Calculations with PBE in VASP 6.6.1 give the volume per atom, density and formation energy of the 9 crystals that contain titanium listed in the table below. The mean atomic mass needs no calculation of this kind, since the formula determines it.

| crystal | mean atomic mass (u) | volume per atom (Å³) | density (g/cm³) | formation energy (eV/atom) |
|---|---|---|---|---|
| CaTi2O4 (Cmcm) | 28.54 | 10.936 | 4.33 | −2.97 |
| Zr2TiNbSi4 (Pm) | 54.45 | 16.484 | 5.48 | −0.79 |
| ScTi6Sn6 (P6/mmm) | 80.34 | 20.764 | 6.42 | −0.40 |
| TiV2WSe8 (C2/m) | 80.45 | 20.372 | 6.56 | −0.58 |
| Nd2TiAlO6 (P4/mmm) | 45.93 | 11.488 | 6.64 | −3.23 |
| Ti3Co3SiGe2 (P-6) | 54.86 | 13.525 | 6.74 | −0.66 |
| TiWO4 (P-42_1m) | 49.28 | 11.153 | 7.34 | −2.42 |
| TiNb2N3 (P-3m1) | 45.95 | 10.396 | 7.34 | −1.25 |
| TiIrSi2 (Pmc2_1) | 74.06 | 14.345 | 8.57 | −0.53 |

The volume per atom spans a range from 10.396 Å³ for TiNb2N3 up to 20.764 Å³ for ScTi6Sn6. As a broad tendency, the crystals with the larger volume per atom are also those with the higher mean atomic mass, but the tendency admits exceptions.

CaTi2O4 is an exception: its volume per atom is larger than that of TiNb2N3 (10.936 Å³ against 10.396 Å³), yet its mean atomic mass is lower, 28.54 u against 45.95 u. If we separate the 3 crystals that contain oxygen from the rest, the mean volume per atom is 11.192 Å³ in the first group and 15.981 Å³ in the second.